Results for crystals that contain tungsten: density, formation energy and volume per atom

In this round I calculated density, formation energy and volume per atom for 9 crystals that contain tungsten using VASP 6.6.1 with PBEsol, and I list the values here.

| crystal | structure | density (g/cm³) | formation energy (eV/atom) | volume per atom (Å³) |
|---|---|---|---|---|
| Ta4WN5 | P-6m2 | 15.4 | -1.14 | 10.54 |
| TiW | Pmmn | 12.0 | 0.21 | 16.00 |
| CrWMoN3 | R32 | 11.0 | -0.55 | 9.41 |
| WAsO4 | I4_1/a | 8.0 | -1.44 | 11.11 |
| CdCu2WO4 | I4mm | 6.4 | -0.82 | 15.89 |
| WTeO6 | P4mm | 6.2 | -1.51 | 13.63 |
| Ti3WPb3O12 | R3 | 5.7 | -2.26 | 17.55 |
| Rb2TlWF6 | Fm-3m | 5.6 | -2.09 | 20.06 |
| Zr2WSiO8 | R3m | 2.8 | -2.60 | 25.96 |

Zr2WSiO8 comes out with the largest volume per atom in the table, 25.96 Å³, while the smallest volume per atom, 9.41 Å³, belongs to CrWMoN3. I see a general tendency for a larger volume per atom to go with a lower density. I note an exception in TiW compared with WAsO4: its volume per atom is larger (16.00 Å³ versus 11.11 Å³), while its density is higher (12.0 g/cm³ versus 8.0 g/cm³). I find TiW to be the denser crystal despite its larger volume per atom. Its atoms are heavier on average (116 u for TiW, 54 u for WAsO4), and because density is the mean atomic mass divided by the volume per atom, the heavier atoms more than make up for the extra room. I compared TiW and CdCu2WO4, whose volume per atom is almost the same at 16.00 Å³ and 15.89 Å³. Their density, however, is clearly different, 12.0 g/cm³ for the first and 6.4 g/cm³ for the second.